**Crystals that contain tellurium compared by shear modulus, Poisson's ratio and formation energy**

None of the numbers in this table were measured. They are the shear modulus, Poisson's ratio and formation energy of 13 crystals that contain tellurium, computed with PBE+D3(BJ) in GPAW.

| crystal | shear modulus (GPa) | Poisson's ratio | formation energy (eV/atom) |
|---|---|---|---|
| LaInTe3 (P3m1) | 10.9 | 0.341 | -0.82 |
| MoTeSe (P6_3mc) | 41.6 | 0.190 | -0.47 |
| Hf4TeSe6S (P3m1) | 25.6 | 0.204 | -1.31 |
| Ga2In2TeSe3 (Pm) | 16.5 | 0.244 | -0.44 |
| Al4Te2SeS (P3m1) | 17.3 | 0.251 | -0.48 |
| Ga4Te2SeS (P3m1) | 17.5 | 0.257 | -0.44 |
| InTe (C2/m) | 17.4 | 0.265 | -0.27 |
| InTe (NiAs type) | 22.9 | 0.285 | -0.28 |
| W2TeS3 (Pmc2_1) | 45.7 | 0.192 | -0.72 |
| Ni2TeSe (P4mm) | 31.7 | 0.261 | -0.21 |
| LaGaTe3 (P3m1) | 13.7 | 0.312 | -0.80 |
| LaAlTe3 (P3m1) | 13.8 | 0.295 | -0.83 |
| BiTe (P-3m1) | 24.8 | 0.244 | -0.19 |

The shear modulus and the Poisson's ratio are broadly linked in an inverse way, in that crystals with a higher shear modulus mostly show a lower Poisson's ratio. One exception is InTe (NiAs type). Its shear modulus of 22.9 GPa is higher than the 16.5 GPa of Ga2In2TeSe3, but its Poisson's ratio, at 0.285, is higher than that of Ga2In2TeSe3, at 0.244. In the series LaAlTe3 13.8 GPa, LaGaTe3 13.7 GPa, LaInTe3 10.9 GPa, only one element changes, moving down a group of the periodic table, and the shear modulus falls at every step.